The table below lists the density, volume per atom and formation energy of 17 crystals of space group R-3c, all calculated with PBE in SIESTA 5.4.2.

| crystal | density (g/cm³) | volume per atom (Å³) | formation energy (eV/atom) |
|---|---|---|---|
| Cu5W | 10.94 | 12.69 | 0.3350 |
| NbCu5 | 8.71 | 13.05 | 0.1423 |
| AgAu2Sn3 | 9.92 | 23.93 | −0.0609 |
| NiAu2Sn3 | 10.37 | 21.58 | −0.0692 |
| Au2PdSn3 | 10.43 | 22.73 | −0.2362 |
| CuBiO3 | 7.54 | 14.12 | −0.6392 |
| Zr3S | 5.81 | 21.85 | −0.7803 |
| Zr3N2 | 6.86 | 14.60 | −1.6049 |
| TiBiO3 | 8.10 | 12.50 | −2.0833 |
| Cs4BaBr6 | 3.66 | 47.34 | −2.2027 |
| CaCO3 | 2.63 | 12.64 | −2.3924 |
| Ca4PtO6 | 5.16 | 13.21 | −2.4586 |
| LaGaO3 | 6.93 | 12.30 | −2.7046 |
| Ti2O3 | 4.52 | 10.57 | −2.9581 |
| Al2O3 | 3.85 | 8.80 | −2.9815 |
| YAlO3 | 5.22 | 10.43 | −3.3264 |
| LaAlO3 | 6.35 | 11.18 | −3.4541 |

- If you compare two crystals from the table, the one with the higher density usually also has the higher formation energy.
- An example that breaks the trend is LaAlO3, which has a higher density than Cs4BaBr6 (6.35 g/cm³ and 3.66 g/cm³) but a formation energy that is lower (−3.4541 eV/atom and −2.2027 eV/atom).
- Likewise, YAlO3 has a higher density than CaCO3 (5.22 g/cm³ and 2.63 g/cm³), whereas its formation energy, −3.3264 eV/atom, is lower than the −2.3924 eV/atom of CaCO3.
- Of the crystals in the table, 9 contain oxygen. Their mean formation energy is −2.5554 eV/atom, while the others have a mean of −0.5596 eV/atom.